Formation energy and density of states near the Fermi level in crystals of space group Pmm2 that contain tin

Calculations with r2SCAN in GPAW provide the formation energy and density of states near the Fermi level of the 9 crystals of space group Pmm2 that contain tin compiled below. Unlike the other quantities, the mean atomic mass is obtained from the formula rather than from the calculations.

| crystal | formation energy (eV/atom) | DOS within 0.2 eV of the Fermi level (states/eV per atom) | mean atomic mass (u) |
|---|---|---|---|
| Ni3CuAg2Sn2 | 0.04 | 0.5 | 86.60 |
| InNi3Cu3Sn | 0.31 | 0.6 | 75.03 |
| Nb3GeSnC3 | 0.32 | 0.4 | 63.26 |
| ZnSnBiP | -0.02 | 0.1 | 106.01 |
| Cu5AuSn2 | 0.01 | 0.3 | 94.02 |
| In2CuAu4Sn | -0.10 | 0.3 | 149.97 |
| ZrAg5Sn2 | -0.02 | 0.4 | 108.50 |
| Si3Sn4C | 0.43 | 0.2 | 71.39 |
| Ag3Pd3Sn2 | -0.22 | 0.4 | 110.04 |

Sorting the crystals by mean atomic mass does not produce any clear ordering in density of states near the Fermi level. Among the entries, the highest density of states near the Fermi level belongs to InNi3Cu3Sn, at 0.6 states/eV per atom, and the lowest to ZnSnBiP, at 0.1 states/eV per atom.